This table lists the work function and surface energy of 18 films that contain molybdenum, which I calculated with r2SCAN in the unnamed plane-wave code.

| crystal | crystal structure | film | work function (eV) | surface energy (J/m²) |
|---|---|---|---|---|
| WMoN2(10-10) | P-3m1 | 4.9 Å | 4.61 | 1.8 |
| WMoN(110) | Imma | 6.0 Å | 4.26 | 2.9 |
| TaW3Mo(010) | Fmm2 | 4.5 Å | 4.66 | 3.2 |
| Ni4Mo(100) | I4/m | 5.7 Å | 4.86 | 3.1 |
| Al3Ru4Mo(100) | I4/mmm | 8.5 Å | 4.88 | 2.6 |
| NbMo(010) | Cmmm | 4.6 Å | 4.48 | 2.6 |
| VMoN2(10-10) | P-3m1 | 7.2 Å | 4.42 | 2.4 |
| TiMo2Si6(001) | C222 | 6.5 Å | 4.22 | 2.2 |
| TiNbMo2(010) | Imm2 | 8.9 Å | 4.47 | 2.5 |
| TiMo3C2N2(11-20) | P-3m1 | 4.3 Å | 3.86 | 3.1 |
| HfMoCN(11-20) | P3m1 | 8.9 Å | 4.06 | 2.8 |
| Ta4WMo5(110) | P4/mmm | 9.0 Å | 4.59 | 3.0 |
| Pd4Mo(10-11) | R-3m | 4.7 Å | 4.80 | 1.9 |
| WMo2C3(11-20) | P-6m2 | 4.3 Å | 4.34 | 3.8 |
| TiTa4Mo5(110) | P4/mmm | 4.5 Å | 4.60 | 2.8 |
| TaWMo2(010) | Cmm2 | 4.6 Å | 4.59 | 3.0 |
| WMoSi3Ge(010) | Amm2 | 6.8 Å | 4.28 | 2.2 |
| NaMoO2(11-20) | R-3m | 8.5 Å | 2.30 | 1.2 |

In this table WMo2C3(11-20) reaches the highest surface energy, 3.8 J/m², while NaMoO2(11-20) has the lowest surface energy, 1.2 J/m². The work function and the surface energy do not follow each other in any clear way here. Although Ni4Mo(100) (4.86 eV) and Pd4Mo(10-11) (4.80 eV) are close in work function, their surface energy differs clearly, with 3.1 J/m² for Ni4Mo(100) against 1.9 J/m² for Pd4Mo(10-11). Of the crystals in the table, 3 contain carbon. Their mean surface energy is 3.2 J/m², while the others average 2.5 J/m².